Point defects in crystals that contain aluminium: density of states near the Fermi level, change in volume per atom and distance to the site's neighbours

Calculated values of density of states near the Fermi level, change in volume per atom and distance to the site's neighbours for 14 point defects in crystals that contain aluminium follow. All runs used r2SCAN in VASP.

```
crystal      crystal structure                      defect  DOS within 0.4 eV of the Fermi level (states/eV per atom)  change in volume (%)  mean distance to neighbours (Å)
Al2Ga4As3N3               P3m1  In-doped, cell of 36 atoms                                                      0.067                  1.29                           2.2896
Al2CuRh                 P4/mmm                      25% Fe                                                      0.320                 -1.31                           2.5054
LiAlGe            half-Heusler   P-doped, cell of 48 atoms                                                      0.091                 -0.79                           2.5774
Al3Pd2                   P-3m1  Zn-doped, cell of 30 atoms                                                      0.236                  0.01                           2.5802
Al4Ni2AgRu                R-3m                      25% Si                                                      0.320                 -1.73                           2.7051
Al3Ru2                  I4/mmm  Zn-doped, cell of 25 atoms                                                      0.298                  0.11                           2.7935
TiAl6W                    C2/m  Hf-doped, cell of 48 atoms                                                      0.252                  0.75                           2.8149
TiAl3                   I4/mmm                    8.33% Hg                                                      0.410                  2.19                           2.8497
Al3NiPtRh                 P4mm  Cd-doped, cell of 24 atoms                                                      0.357                  2.12                           2.8641
Ti2AlN                P6_3/mmc  Ge-doped, cell of 32 atoms                                                      0.416                 -0.53                           2.8822
Al8Cu3Ir                  C222                    12.5% Zn                                                      0.345                 -0.14                           2.9321
Al4CuIr                   I422  Zn-doped, cell of 24 atoms                                                      0.372                  0.00                           2.9537
Nb6AlGa                   Pm-3  Pb-doped, cell of 32 atoms                                                      1.151                  1.54                           2.9874
Zr6AlSn                   Pm-3  Zn-doped, cell of 32 atoms                                                      1.113                 -0.23                           3.1199
```

The density of states near the Fermi level tends to be higher where the distance to the site's neighbours is larger. Compare Al8Cu3Ir with 12.5% Zn and TiAl3 with 8.33% Hg: the distance to the site's neighbours is 2.9321 Å against 2.8497 Å, the density of states near the Fermi level 0.345 states/eV per atom against 0.410 states/eV per atom, so Al8Cu3Ir with 12.5% Zn combines a larger distance to the site's neighbours with a density of states near the Fermi level that is lower. The density of states near the Fermi level is highest for Pb-doped Nb6AlGa (1.151 states/eV per atom) and lowest for In-doped Al2Ga4As3N3 (0.067 states/eV per atom).